The table below gives the change in volume per atom, maximum gap near the Fermi level and substitution energy for 10 antimony-doped crystals, all of them calculated with PBEsol in GPAW.

| crystal | crystal structure | defect | change in volume (%) | max. gap near the Fermi level (eV) | substitution energy (eV) |
|---|---|---|---|---|---|
| Si5Ge2SnC4 | R3 | Sb-doped, cell of 24 atoms | 2.593 | 0.2 | 1.49 |
| GeTe | R3m | Sb-doped, +1% biaxial strain in the (0001) plane, cell of 32 atoms | -1.173 | 0.3 | 0.66 |
| Si5Sn | I-4m2 | Sb-doped, cell of 30 atoms | -0.349 | 0.3 | 0.43 |
| SiGe2 | P3m1 | Sb-doped, cell of 36 atoms | 2.185 | 0.3 | 0.82 |
| GeO2 | P4_2/mnm | Sb-doped, cell of 24 atoms | 5.466 | 0.7 | 2.32 |
| SiSnC2 | P3m1 | Sb-doped, cell of 36 atoms | -0.379 | 0.8 | 1.40 |
| SnC | wurtzite | Sb-doped, cell of 36 atoms | 0.506 | 0.9 | 1.76 |
| LiGaSe2 | Pna2_1 | Sb-doped, cell of 32 atoms | 1.572 | 1.1 | 2.35 |
| ZnS | zinc blende | Sb-doped, cell of 32 atoms | 2.382 | 1.4 | 3.31 |
| RbLiS | P4/nmm | Sb-doped, cell of 24 atoms | 5.528 | 1.8 | 3.45 |

I find the highest substitution energy for Sb-doped RbLiS (3.45 eV) and the lowest substitution energy for Sb-doped Si5Sn (0.43 eV). I observe a general tendency for the maximum gap near the Fermi level to be larger in crystals whose substitution energy is higher, with some exceptions. An exception is Sb-doped Si5Ge2SnC4: its substitution energy of 1.49 eV is higher than that of Sb-doped GeTe (0.66 eV), but its maximum gap near the Fermi level is smaller, 0.2 eV compared with 0.3 eV. I find a mean substitution energy of 1.03 eV for the 4 crystals that contain silicon, and of 2.31 eV for the rest. Defect energies are for neutral defects, with atoms taken from or returned to the pure elements.